# Films with (10-10) faces: minimum direct gap and electron affinity

Here are 9 films with (10-10) faces with their minimum direct gap and electron affinity. The values come from HSE06@PBE calculations run in GPAW. The crystal structures were relaxed with PBE beforehand.

| crystal | crystal structure | film | minimum direct gap (eV) | electron affinity (eV) |
|---|---|---|---|---|
| HgTe(10-10) | P3_221 | 13.7 Å | 1.264 | 3.9 |
| CdSe(10-10) | wurtzite | 15.2 Å | 1.706 | 4.5 |
| ZnSe(10-10) | wurtzite | 7.0 Å | 2.751 | 3.7 |
| ZnS(10-10) | – | 10 Å, S at the surface | 3.349 | 3.5 |
| CsTlI2(10-10) | P-3m1 | 4.5 Å | 3.537 | 2.4 |
| AlN(10-10) | wurtzite | 10.8 Å | 3.948 | 2.7 |
| Cs2BrCl(10-10) | R-3m | 4.4 Å | 4.430 | 1.6 |
| Rb2SnF6(10-10) | P-3m1 | 5.4 Å | 7.608 | 1.4 |
| LuF3(10-10) | P-3m1 | 10.1 Å | 9.275 | 1.9 |

Crystals with a larger minimum direct gap mostly have a smaller electron affinity, though not in every case. This does not hold for CdSe(10-10) and HgTe(10-10), though: the minimum direct gap of CdSe(10-10) is larger (1.706 eV compared with 1.264 eV), yet its electron affinity is larger than that of HgTe(10-10) (4.5 eV compared with 3.9 eV). The electron affinity runs from 1.4 eV for Rb2SnF6(10-10) up to 4.5 eV for CdSe(10-10).